For 7 crystals of two elements, the band gaps were computed at the mBJ level with VASP. The table gives the results. All crystals entered the calculations in structures previously relaxed with r2SCAN. Mean atomic masses are taken from the formulas and do not depend on the calculations.

| crystal | structure | mean atomic mass (u) | band gap (eV) |
|---|---|---|---|
| CdTe | zinc blende | 120 | 1.75 |
| CO2 | P6_222 | 15 | 7.88 |
| ZrO2 | Pnma | 41 | 5.23 |
| TiO2 | rutile | 27 | 2.71 |
| ZnS | NiAs type | 49 | 1.98 |
| GeTe | R3m | 100 | 0.68 |
| RuSb2 | Pnnm | 115 | 0.18 |

In most pairs of crystals, the one with the higher mean atomic mass has the smaller band gap. An exception appears between CdTe (mean atomic mass 120 u, band gap 1.75 eV) and GeTe (mean atomic mass 100 u, band gap 0.68 eV). The mean atomic mass is higher for CdTe, but its band gap is larger. Of all entries, CO2 has the largest band gap, 7.88 eV, and RuSb2 the smallest, 0.18 eV.